The table lists the maximum atomic spin moment, mean nearest-neighbour distance and degree of spin polarisation near the Fermi level of 8 crystals of space group Pm-3m, calculated with PBEsol in VASP 6.6.1.

<table>
<tr><th>crystal</th><th>max. spin moment of an atom (μB)</th><th>mean nearest-neighbour distance (Å)</th><th>degree of spin polarisation (%)</th></tr>
<tr><td>ZnCo3C</td><td>0.37</td><td>2.00</td><td>54.3</td></tr>
<tr><td>TiFe3N</td><td>0.51</td><td>2.00</td><td>30.5</td></tr>
<tr><td>MnFe3N</td><td>3.51</td><td>2.03</td><td>13.2</td></tr>
<tr><td>Li3IrN</td><td>0.94</td><td>2.05</td><td>52.5</td></tr>
<tr><td>Mn3SnN</td><td>0.88</td><td>2.07</td><td>26.7</td></tr>
<tr><td>Co3PbN</td><td>0.95</td><td>2.09</td><td>22.8</td></tr>
<tr><td>DyRh3C</td><td>4.76</td><td>2.23</td><td>88.8</td></tr>
<tr><td>Pr3InO</td><td>2.06</td><td>2.62</td><td>88.8</td></tr>
</table>

The mean nearest-neighbour distance tended to be larger where the maximum atomic spin moment was larger, with some exceptions. The trend was broken by MnFe3N and Mn3SnN: although the maximum atomic spin moment was larger for MnFe3N (3.51 μB) than for Mn3SnN (0.88 μB), the mean nearest-neighbour distance of MnFe3N was smaller, at 2.03 Å against 2.07 Å.